### Crystals that contain aluminium compared by elastic constant C13, formation energy and elastic constant C33

Values: elastic constant C13, formation energy and elastic constant C33 of 14 crystals that contain aluminium, obtained from MACE-MPA-0 calculations run in MACE 0.3.16.

\begin{tabular}{lrrrr}
\hline
crystal & structure & C13 (GPa) & formation energy (eV/atom) & C33 (GPa) \\
\hline
AlBiTeO2 & I4mm & 24 & -1.415 & 41 \\
Zn2AlCuTe4 & I-42m & 37 & -0.430 & 61 \\
Al3In3AsP5 & P3m1 & 43 & -0.377 & 144 \\
La2Al8Ru & P4/mmm & 44 & -0.400 & 146 \\
Ba3AlO5 & I4/mcm & 50 & -2.717 & 102 \\
Al3CuP2Te2 & P-4m2 & 54 & -0.454 & 94 \\
GdAl3Ni & I4mm & 60 & -0.571 & 157 \\
Y2ScAlO6 & P4/mmm & 82 & -3.235 & 340 \\
Al2CuPt & P4mm & 94 & -0.552 & 303 \\
NbAl2Ni & I-4m2 & 105 & -0.302 & 191 \\
AlGa3O6 & R3 & 120 & -2.282 & 335 \\
AlCoCu2 & P4/mmm & 131 & -0.011 & 184 \\
TiAlRuBiO6 & R3 & 133 & -2.047 & 194 \\
Ta2Al3C4 & P6\_3/mmc & 145 & -0.317 & 309 \\
\hline
\end{tabular}

- The elastic constant C33 mostly rises with the elastic constant C13: a higher elastic constant C13 tends to come with a higher elastic constant C33.
- AlCoCu2 goes against this: its elastic constant C13 is higher than that of Y2ScAlO6 (131 GPa against 82 GPa), yet its elastic constant C33 is lower (184 GPa against 340 GPa).
- At the extremes of elastic constant C13 stand Ta2Al3C4 with 145 GPa and AlBiTeO2 with 24 GPa.
- The 3 crystals that contain tellurium have a mean elastic constant C13 of 38 GPa, the others one of 92 GPa.